# Computed surface energy, mean nearest-neighbour distance, density of states near the Fermi level and band gap of films with (11-20) faces

The table below lists the surface energy, mean nearest-neighbour distance, density of states near the Fermi level and band gap of 11 films with (11-20) faces, calculated with PBEsol in VASP.

```
crystal            crystal structure    film  surface energy (J/m²)  mean nearest-neighbour distance (Å)  DOS within 0.2 eV of the Fermi level (states/eV per atom)  band gap (eV)
Ag(11-20)                       R-3m   7.2 Å                    1.1                                2.782                                                      0.244            0.0
HfTa(11-20)                     R-3m   7.6 Å                    2.2                                2.867                                                      1.559            0.0
CoNiPt2Si2(11-20)                R3m   5.7 Å                    2.1                                2.286                                                      0.773            0.0
AlBSbN(11-20)                    R3m   8.5 Å                    0.5                                1.785                                                      0.130            0.0
MgZr(11-20)                     R-3m   7.6 Å                    1.5                                2.931                                                      1.127            0.0
LuScPCl(11-20)                   R3m   7.6 Å                    1.2                                2.581                                                      0.562            0.0
PdPtBiSb(11-20)                 P3m1   6.3 Å                    0.9                                2.676                                                      0.492            0.0
TiW2(11-20)                CdI2 type   4.4 Å                    3.0                                2.548                                                      1.413            0.0
CuAuSnBi(11-20)                 P3m1   6.5 Å                    0.7                                2.667                                                      0.522            0.0
Li2Pt(11-20)                  P6/mmm  12.5 Å                    1.0                                2.456                                                      0.264            0.0
CoIrSi4(11-20)                  R-3m   7.7 Å                    1.7                                2.299                                                      0.500            0.0
```

- As a tendency, a crystal with a higher surface energy also has a higher density of states near the Fermi level.
- Not every pair fits. Take Ag(11-20) (surface energy 1.1 J/m², density of states near the Fermi level 0.244 states/eV per atom) and CuAuSnBi(11-20) (surface energy 0.7 J/m², density of states near the Fermi level 0.522 states/eV per atom): Ag(11-20) has the higher surface energy, yet its density of states near the Fermi level is lower.
- A further exception appears when CoIrSi4(11-20) is compared with LuScPCl(11-20). The surface energy of CoIrSi4(11-20) is higher, at 1.7 J/m² versus 1.2 J/m², while the density of states near the Fermi level of CoIrSi4(11-20) is lower, at 0.500 states/eV per atom versus 0.562 states/eV per atom.
- The surface energy ranges from 0.5 J/m² for AlBSbN(11-20) to 3.0 J/m² for TiW2(11-20).